Films that contain titanium and their calculated minimum direct gap and ionisation energy

The table below lists the minimum direct gap and ionisation energy of 10 films that contain titanium. All values were calculated with LDA in CP2K. The crystal structures used here had been relaxed beforehand with PBE.

```
crystal	crystal structure	film	minimum direct gap (eV)	ionisation energy (eV)
Ti3S2O4(001)	–	9 Å, S at the surface	0.6	6.2
TiGeO4(100)	Cmmm	9.7 Å	0.8	7.8
TiSiC2(10-10)	P6_3mc	5.6 Å	1.0	5.4
TiSiO4(010)	Cmmm	6.4 Å	1.3	8.2
ZrTiPb2O6(010)	Amm2	4.0 Å	1.5	5.3
TiO2(001)	I4_1/amd	4.9 Å	2.0	6.4
TiSnPb2O6(010)	Amm2	16.0 Å	2.0	5.7
MgTi2O5(001)	Cmcm	5.1 Å	3.0	6.3
ZrTiO4(100)	I-4m2	7.8 Å	3.1	7.2
MgTiO3(001)	C2/m	5.9 Å	3.4	7.0
```

Of all entries, MgTiO3(001) shows the largest minimum direct gap, at 3.4 eV, while Ti3S2O4(001) shows the smallest minimum direct gap, at 0.6 eV. The minimum direct gap does not follow the ionisation energy in any obvious way here. Ti3S2O4(001) and MgTi2O5(001) have nearly the same ionisation energy (6.2 eV and 6.3 eV), but their minimum direct gap differs clearly: 0.6 eV for Ti3S2O4(001) and 3.0 eV for MgTi2O5(001).